For 12 crystals of space group P4mm that contain oxygen, the Debye temperature, Poisson's ratio and density were calculated in SevenNet at the SevenNet-l3i5 level and are listed below.

```
crystal,elastic Debye temperature (K),Poisson's ratio,density (g/cm³)
CuBiO2,162,0.387,8.57
BaTaNO2,418,0.236,8.36
SrTaNO2,435,0.264,7.62
TiPbTeO2,218,0.356,6.86
Mg2ZnHgO4,329,0.364,6.65
CaTaNO2,363,0.310,6.55
Sr2ZrHfO6,445,0.302,6.17
WTeO6,589,0.218,5.95
ZnCuSn2O4,267,0.368,5.51
WSeO6,427,0.246,5.49
CsNbO3,310,0.298,4.80
Mg2MnZnO4,569,0.290,4.72
```

Where Debye temperature is higher, Poisson's ratio is usually lower. Against the tendency, Sr2ZrHfO6 shows a higher Debye temperature than BaTaNO2 (445 K vs. 418 K), while its Poisson's ratio is higher (0.302 vs. 0.236).

Averaged over the 3 crystals that contain zinc, the Poisson's ratio is 0.341, against 0.291 for the rest. Along the series CaTaNO2 0.310, SrTaNO2 0.264, BaTaNO2 0.236, one element moves down its group and the Poisson's ratio falls at each step. The highest Poisson's ratio in the table belongs to CuBiO2 (0.387), the lowest to WTeO6 (0.218).

Whether every crystal listed here can actually be made is not something these calculations establish. Some of them exist only on paper.